The table collects PBEsol results from SIESTA 5.4.2 for the density of states near the Fermi level, surface energy and mean nearest-neighbour distance of 8 films that contain aluminium.

| crystal | crystal structure | film | DOS within 0.2 eV of the Fermi level (states/eV per atom) | surface energy (J/m²) | mean nearest-neighbour distance (Å) |
|---|---|---|---|---|---|
| AlCoW(0001) | P3_112 | 4.3 Å | 0.716 | 2.19 | 2.4542 |
| Al5CoNi4(110) | P4/mmm | 6.0 Å | 0.542 | 2.08 | 2.4324 |
| AlCuAg(100) | I4mm | 4.7 Å | 0.284 | 1.67 | 2.5864 |
| AlCoCu(110) | half-Heusler | 9.7 Å | 0.857 | 1.64 | 2.3416 |
| Al5Co(001) | P2/m | 13.0 Å | 0.541 | 1.21 | 2.5837 |
| Zn2Al5(100) | C2/m | 9.4 Å | 0.409 | 1.19 | 2.6916 |
| LaAlGe(110) | I4_1md | 6.2 Å | 0.409 | 1.14 | 2.6807 |
| Li9Al4(001) | C2/m | 10.3 Å | 0.304 | 0.86 | 2.7088 |

Of all crystals listed, Li9Al4(001) shows the largest mean nearest-neighbour distance, at 2.7088 Å, while AlCoCu(110) shows the smallest, at 2.3416 Å. In most cases, the crystal with the larger mean nearest-neighbour distance has the lower density of states near the Fermi level. The tendency does not hold for Zn2Al5(100) and AlCuAg(100). With a mean nearest-neighbour distance of 2.6916 Å, Zn2Al5(100) exceeds AlCuAg(100) (2.5864 Å) in this respect, but its density of states near the Fermi level of 0.409 states/eV per atom is higher than that of AlCuAg(100), which is 0.284 states/eV per atom. AlCuAg(100) and Al5Co(001) have nearly the same mean nearest-neighbour distance (2.5864 Å and 2.5837 Å), but their density of states near the Fermi level differs clearly (0.284 states/eV per atom against 0.541 states/eV per atom).